Crystals of three elements: band gap, shear modulus and transverse speed of sound

The table below lists the band gap, shear modulus and transverse speed of sound of 7 crystals of three elements. All values were calculated with r2SCAN in the unnamed plane-wave code.

| crystal | structure | band gap (eV) | shear modulus (GPa) | transverse speed of sound (km/s) |
|---|---|---|---|---|
| Mg2Cd3Se5 | I-4m2 | 1.80 | 16 | 1.9 |
| Mg3ZnSe4 | P-43m | 2.81 | 20 | 2.3 |
| ZnCdO2 | Cmmm | 0.45 | 20 | 1.8 |
| BaSrO2 | P-3m1 | 3.09 | 38 | 2.6 |
| Nb6CoRh | Pm-3 | 0.00 | 91 | 3.2 |
| FeCo2Ge | Heusler | 0.00 | 102 | 3.4 |
| Al5Co4Pt | P4/mmm | 0.00 | 121 | 3.9 |

Among these crystals, 3 contain cobalt. Their mean band gap is 0.00 eV, while the rest have a mean band gap of 2.04 eV. As a rough rule in this set, the larger the band gap, the lower the shear modulus, with some pairs breaking the pattern. BaSrO2 runs against this trend. Its band gap is larger than that of Mg2Cd3Se5 (3.09 eV against 1.80 eV), yet its shear modulus is higher (38 GPa against 16 GPa).